# Calculated density and volume per atom for crystals of space group Im-3m

We calculated the density and volume per atom for 6 crystals of space group Im-3m, using PBE in VASP 6.6.1, and collected the results in the table that follows. The mean atomic mass isn't a result of the calculations. It follows directly from the formula. Keep in mind that PBE usually overestimates volumes slightly, so the densities it gives are slightly too low.

```
crystal  density (g/cm³)  volume per atom (Å³)  mean atomic mass (u)
Cs3N                3.86                  44.4                103.18
Sn4F                6.33                  25.9                 98.77
WGe4                7.56                  20.9                 94.87
Si3Sn               4.32                  19.5                 50.74
GaS3                3.85                  17.9                 41.48
Zn4F3               5.17                  14.6                 45.50
```

Of all the crystals here, the volume per atom is largest for Cs3N (44.4 Å³) and smallest for Zn4F3 (14.6 Å³). The volume per atom and the mean atomic mass go the same way on the whole, in that the larger the one, the higher the other, as a rule rather than without fail. Compare GaS3 with Zn4F3. The volume per atom is larger for GaS3 (17.9 Å³ against 14.6 Å³), but the mean atomic mass of GaS3 is lower (41.48 u against 45.50 u).